Table of density, formation energy and volume per atom, calculated with SevenNet-l3i5 in SevenNet, covering 10 crystals with the antifluorite structure. Unlike the other columns, the mean atomic mass follows from the formula alone.

| crystal | density (g/cm³) | mean atomic mass (u) | formation energy (eV/atom) | volume per atom (Å³) |
|---|---|---|---|---|
| Li2O | 1.97 | 10 | -1.822 | 8.4 |
| Na2Se | 2.59 | 42 | -1.083 | 26.7 |
| Na2Te | 2.90 | 58 | -0.952 | 33.1 |
| Al2Cu | 4.02 | 39 | -0.204 | 16.2 |
| Mg2Si | 1.98 | 26 | -0.101 | 21.4 |
| Ti2Ni | 5.18 | 51 | -0.069 | 16.5 |
| Ag2Se | 7.23 | 98 | -0.052 | 22.5 |
| Cu2Te | 7.29 | 85 | 0.093 | 19.3 |
| V2Ni | 6.25 | 54 | 0.455 | 14.2 |
| Al2W | 7.00 | 79 | 0.794 | 18.8 |

- Of all entries, Al2W shows the highest formation energy (0.794 eV/atom) and Li2O the lowest (-1.822 eV/atom).
- The density broadly follows the formation energy: a higher formation energy usually comes with a higher density.
- Against the trend, Mg2Si has a density of 1.98 g/cm³, lower than the 2.90 g/cm³ of Na2Te, even though its formation energy of -0.101 eV/atom is higher than the -0.952 eV/atom of Na2Te.